Below are 9 films that contain calcium with their band gap, ionisation energy and electron affinity. All values were calculated with HSE06 using Quantum ESPRESSO. Before these calculations, all structures had been relaxed with r2SCAN.

```
crystal         crystal structure                    film  band gap (eV)  ionisation energy (eV)  electron affinity (eV)
CaZn2P2(11-20)              P-3m1                   6.0 Å           1.44                    4.63                    3.19
CaC2(010)                    C2/c                   8.2 Å           3.43                    6.21                    2.78
Ca3Br2F4(111)                   –  9 Å, Br at the surface           5.43                    8.28                    2.85
CaCl2(001)                   Pnnm                   6.2 Å           5.90                    7.42                    1.53
CaBr2(001)                 rutile                   6.6 Å           5.04                    6.94                    1.90
CaSO4(001)                   Cmcm                   7.0 Å           7.13                    8.36                    1.23
Ca3Cl2F4(111)                   –  9 Å, Cl at the surface           6.91                    9.56                    2.65
CaMoO4(001)                I4_1/a                  11.3 Å           4.79                    8.50                    3.71
CaF2(111)                       –   9 Å, F at the surface           8.61                    9.66                    1.05
```

Among these, CaF2(111) has the highest ionisation energy (9.66 eV) and CaZn2P2(11-20) has the lowest ionisation energy (4.63 eV). There is a general tendency here: the ionisation energy is mostly higher where the band gap is larger. CaCl2(001) and CaMoO4(001) go against the trend. With 5.90 eV against 4.79 eV, CaCl2(001) has the larger band gap, yet its ionisation energy of 7.42 eV is lower than the 8.50 eV of CaMoO4(001). On average, the ionisation energy is 9.17 eV for the 3 crystals that contain fluorine and 7.01 eV for the rest.